# Calculated maximum gap near the Fermi level and substitution energy for point defects in crystals that contain potassium

For 8 point defects in crystals that contain potassium, the maximum gap near the Fermi level and substitution energy were computed at the PBEsol level with CP2K 2026.2. The table gives the results.

```json
[
  {"crystal": "CsKH2F4", "crystal structure": "I422", "defect": "Ba-doped, cell of 32 atoms", "max. gap near the Fermi level (eV)": 6.2, "substitution energy (eV)": 0.605},
  {"crystal": "K3NaS2O8", "crystal structure": "P-3m1", "defect": "Rb-doped, cell of 42 atoms", "max. gap near the Fermi level (eV)": 5.4, "substitution energy (eV)": 0.166},
  {"crystal": "KNbO3", "crystal structure": "R3m", "defect": "Ta-doped, cell of 45 atoms", "max. gap near the Fermi level (eV)": 2.1, "substitution energy (eV)": -1.200},
  {"crystal": "KLiTe", "crystal structure": "P4/nmm", "defect": "Cd-doped, +1.5% biaxial strain in the (001) plane, cell of 24 atoms", "max. gap near the Fermi level (eV)": 1.5, "substitution energy (eV)": 2.170},
  {"crystal": "KTaO3", "crystal structure": "cubic perovskite", "defect": "N-doped, cell of 40 atoms", "max. gap near the Fermi level (eV)": 1.3, "substitution energy (eV)": 5.275},
  {"crystal": "KLuS2", "crystal structure": "C2/m", "defect": "Bi-doped, −1.5% biaxial strain in the (10-10) plane, cell of 36 atoms", "max. gap near the Fermi level (eV)": 0.8, "substitution energy (eV)": 4.866},
  {"crystal": "K3Au3Sb2", "crystal structure": "R-3m", "defect": "Na-doped, cell of 32 atoms", "max. gap near the Fermi level (eV)": 0.8, "substitution energy (eV)": 0.276},
  {"crystal": "KSb", "crystal structure": "P2_1/c", "defect": "Sr-doped, cell of 32 atoms", "max. gap near the Fermi level (eV)": 0.5, "substitution energy (eV)": -0.242}
]
```

Sorting the crystals by substitution energy gives no recognizable pattern in the maximum gap near the Fermi level. The substitution energy is highest for N-doped KTaO3 at 5.275 eV and lowest for Ta-doped KNbO3 at −1.200 eV.